# Table of effective electron mass, minimum direct gap and effective hole mass for crystals that contain magnesium

I ran PBE+D3 calculations in VASP 6.6.1 for 6 crystals that contain magnesium. The table gives their effective electron mass, minimum direct gap and effective hole mass.

\begin{tabular}{lrrrr}
\hline
crystal & structure & electron mass (mₑ) & minimum direct gap (eV) & hole mass (mₑ) \\
\hline
MgZnTe2 & P3m1 & 0.1 & 1.44 & 0.309 \\
MgCdSn2O6 & R3 & 0.2 & 1.77 & 2.290 \\
Mg3P2 & P-3m1 & 0.3 & 1.95 & 0.312 \\
Mg4CdO5 & Immm & 0.3 & 2.80 & 1.803 \\
Mg4ZnO5 & Immm & 0.3 & 3.55 & 2.181 \\
CaMg4O5 & Immm & 0.3 & 4.18 & 0.833 \\
\hline
\end{tabular}

Crystals with a larger effective electron mass mostly have a larger minimum direct gap as well. It is a tendency, not a strict rule. The minimum direct gap ranges from 1.44 eV for MgZnTe2 to 4.18 eV for CaMg4O5.